## Fermi velocity and minimum optical phonon frequency calculated for crystals that contain nickel

Listed below are 13 crystals that contain nickel together with their Fermi velocity and minimum optical phonon frequency. These quantities were computed at the LDA level, and CP2K 2026.2 was used for all calculations.

| crystal | mean Fermi velocity (×10⁵ m/s) | min. optical phonon at Γ (cm⁻¹) |
|---|---|---|
| NiSi2 (fluorite) | 6.596 | 314.76 |
| MnNi3 (Cu3Au type) | 2.288 | 224.08 |
| NiCu (P4/mmm) | 3.082 | 199.49 |
| CoNiO2 (R-3m) | 2.148 | 195.80 |
| MnNiSb (half-Heusler) | 8.282 | 190.60 |
| NiSi (Pmmn) | 5.959 | 179.81 |
| FeNiSb (half-Heusler) | 1.772 | 174.14 |
| Ni3Sb (Cu3Au type) | 2.639 | 145.66 |
| NiSb (NiAs type) | 5.876 | 137.54 |
| Ni2AsP (P-6m2) | 5.608 | 116.56 |
| NiAg3 (P4/mmm) | 5.637 | 101.10 |
| NiBi (NiAs type) | 6.180 | 97.52 |
| NiS (NiAs type) | 3.546 | 91.45 |

The minimum optical phonon frequency ranges from 91.45 cm⁻¹ for NiS to 314.76 cm⁻¹ for NiSi2. No clear relation between the minimum optical phonon frequency and the Fermi velocity is apparent in this table.